# Density and minimum direct gap of crystals of space group P3m1 that contain nitrogen

For 10 crystals of space group P3m1 that contain nitrogen we calculated the density and minimum direct gap with PBE, running VASP 6.6.1, and the results are summarised below.

| crystal | density (g/cm³) | minimum direct gap (eV) |
|---|---|---|
| Al3BN4 | 3.22 | 4.196 |
| Sc2Al5BN8 | 3.26 | 2.711 |
| Sc3Al2BN6 | 3.29 | 2.699 |
| Al5InN6 | 4.03 | 1.382 |
| Sc2GaInN4 | 4.81 | 1.319 |
| MgGeAsN | 4.15 | 0.906 |
| AlGa4AsN6 | 5.25 | 0.804 |
| ScIn3N4 | 5.89 | 0.517 |
| AlGa2In3N6 | 6.01 | 0.296 |
| Ga5In3N8 | 6.26 | 0.213 |

At the top end, Ga5In3N8 reaches a density of 6.26 g/cm³, and at the bottom end Al3BN4 has 3.22 g/cm³. The density generally runs against the minimum direct gap: where one is larger, the other is usually lower. One exception is Sc2GaInN4, whose minimum direct gap of 1.319 eV is larger than the 0.906 eV of MgGeAsN, whilst its density, 4.81 g/cm³, is higher than 4.15 g/cm³. Averaged over the 3 crystals that contain boron, the density is 3.26 g/cm³. For the others it is 5.20 g/cm³.

PBE usually gives volumes slightly larger than measured, and so densities slightly too low.